Below are 10 crystals of space group R3m. Their elastic constant C44 and maximum zone-centre phonon frequency without LO shift come from calculations with rev-vdW-DF2 in VASP 6.6.1.

```
crystal  C44 (GPa)  max. phonon at Γ, no LO shift (cm⁻¹)
AgPO3         1.06                                  1167
Al2TeSe       8.35                                   434
ZnSnS2        7.94                                   339
ZnSnSeS       4.45                                   323
HgPbS2        4.27                                   297
Ga2TeSe       8.68                                   281
BiSbS3       21.36                                   268
ScSbSe3      18.94                                   263
In2TeSe       8.96                                   202
BiSbSe3      25.49                                   189
```

There is a trend in the table. Crystals with a higher maximum zone-centre phonon frequency without LO shift tend to have a lower elastic constant C44. Al2TeSe and HgPbS2 go against this trend. The maximum zone-centre phonon frequency without LO shift of Al2TeSe is higher (434 cm⁻¹ against 297 cm⁻¹). But its elastic constant C44 is higher (8.35 GPa against 4.27 GPa). The same happens with BiSbS3 and In2TeSe. BiSbS3 has a higher maximum zone-centre phonon frequency without LO shift than In2TeSe, 268 cm⁻¹ compared with 202 cm⁻¹. Its elastic constant C44 is higher, though: 21.36 GPa compared with 8.96 GPa. In the table, the elastic constant C44 ranges from 1.06 GPa for AgPO3 to 25.49 GPa for BiSbSe3. So BiSbSe3 has the highest elastic constant C44 and AgPO3 the lowest elastic constant C44. In the series Al2TeSe 8.35 GPa, Ga2TeSe 8.68 GPa, In2TeSe 8.96 GPa, one element moves down its group. The elastic constant C44 goes up every time.